Below are minimum direct gap and mean nearest-neighbour distance of 13 crystals that contain antimony, all computed with PBE+D3(BJ) in Quantum ESPRESSO.

| crystal | minimum direct gap (eV) | mean nearest-neighbour distance (Å) |
|---|---|---|
| GaBSbP (R3m) | 1.207 | 2.136 |
| AlBSbP (R3m) | 1.540 | 2.144 |
| InBSbP (R3m) | 0.650 | 2.189 |
| Li2Be2SbAs (P-6m2) | 1.350 | 2.457 |
| SbCl3 (R-3) | 3.288 | 2.471 |
| Al2SbAs (R3m) | 0.512 | 2.511 |
| Sb2S3 (Pnma) | 1.201 | 2.550 |
| InSbS3 (R3m) | 0.823 | 2.637 |
| Sb2As2Te3Se3 (Pm) | 0.338 | 2.679 |
| Sb2Se3 (Pnma) | 0.821 | 2.690 |
| InSbSe3 (R3m) | 0.525 | 2.769 |
| SbBr3 (C2/m) | 2.187 | 2.828 |
| Mg3Sb2 (P-3m1) | 1.245 | 2.858 |

Minimum direct gap ranges from 0.338 eV for Sb2As2Te3Se3 to 3.288 eV for SbCl3. Sorting by minimum direct gap leaves the mean nearest-neighbour distance without a clear pattern.

Mean minimum direct gap: 0.561 eV for the 3 crystals that contain selenium, 1.400 eV for the rest. Minimum direct gap falls at each step down the group: AlBSbP 1.540 eV, GaBSbP 1.207 eV, InBSbP 0.650 eV. Such calculations say nothing about whether every one of these crystals can be made, and some have been described only on paper.